# Mean nearest-neighbour distance and maximum zone-centre phonon frequency without LO shift of crystals that contain selenium

I ran PBE calculations in VASP for 16 crystals that contain selenium. The table gives the resulting mean nearest-neighbour distance and maximum zone-centre phonon frequency without LO shift for each of them.

```
crystal	mean nearest-neighbour distance (Å)	max. phonon at Γ, no LO shift (cm⁻¹)
Sn2TeSe (R-3m)	3.098	121.8
CdPbSe2 (R-3m)	2.944	145.1
Ca3Se2S (P-6m2)	2.942	278.2
Cd2SnSe3 (P-3m1)	2.906	155.2
GeSnSe2 (R3m)	2.802	172.7
Mg2HgTe2Se (I-4m2)	2.732	267.1
MgZnSe2 (P4/mmm)	2.720	214.9
ZnPb2Se2S (I-4m2)	2.699	224.6
Na3TaSe4 (I-43m)	2.672	256.5
Mg2Zn2Te3Se (Pmm2)	2.631	276.5
NaAgSe (I4/mmm)	2.617	236.9
NaLiNb2Se6 (R3)	2.512	269.7
Li2PdSe2 (Immm)	2.504	410.6
TaCu3Se4 (P-43m)	2.466	270.1
Zn5TeSe2S2 (I-4m2)	2.453	289.9
Zn3CdSe2S2 (P3m1)	2.443	305.8
```

I see a tendency for maximum zone-centre phonon frequency without LO shift and mean nearest-neighbour distance to move in opposite directions, with some exceptions. Not every pair fits. The mean nearest-neighbour distance of Ca3Se2S is larger than that of NaAgSe (2.942 Å against 2.617 Å), although the maximum zone-centre phonon frequency without LO shift of Ca3Se2S is higher (278.2 cm⁻¹ against 236.9 cm⁻¹). Of all entries, Sn2TeSe has the largest mean nearest-neighbour distance, at 3.098 Å, and Zn3CdSe2S2 the smallest, at 2.443 Å.